### Tabulated band gaps of crystals of space group Cm

Calculations with HSE06, carried out in VASP, provide the band gaps of the 18 crystals of space group Cm listed below. All crystal structures had been relaxed with r2SCAN+rVV10 before the present calculations were made. The mean atomic mass is included for reference. It is determined by the formula, not by the calculations.

```
crystal,mean atomic mass (u),band gap (eV)
GeBiSbTe4,130.54,0.53
Tl3AsSeS2,118.74,1.43
InGeSbTe4,117.09,0.00
Au3AsSeS2,115.56,1.08
ScGeSbTe4,107.11,0.00
Sn8TeSe7,101.88,1.01
Mo2Te3S,101.13,1.24
Sc6Sn3Te11Se,100.40,0.80
Mo4Te5S3,93.17,1.32
Sb3AsSeS2,83.33,0.00
Sn8TeO7,74.33,1.47
MoSn2Se3S3,74.05,0.40
Sc4Te2Se3S,70.40,0.89
Sc2TeSeS,65.71,0.88
Ga3AsSeS2,61.03,0.59
Sc4Te2SeS3,61.02,0.89
Al3SbSeS2,49.40,0.00
Al3AsSeS2,42.71,0.00
```

A mean band gap of 0.11 eV is obtained for the 5 crystals that contain antimony, against 0.92 eV for all others. Within this set of crystals, the mean atomic mass shows no evident dependence on the band gap.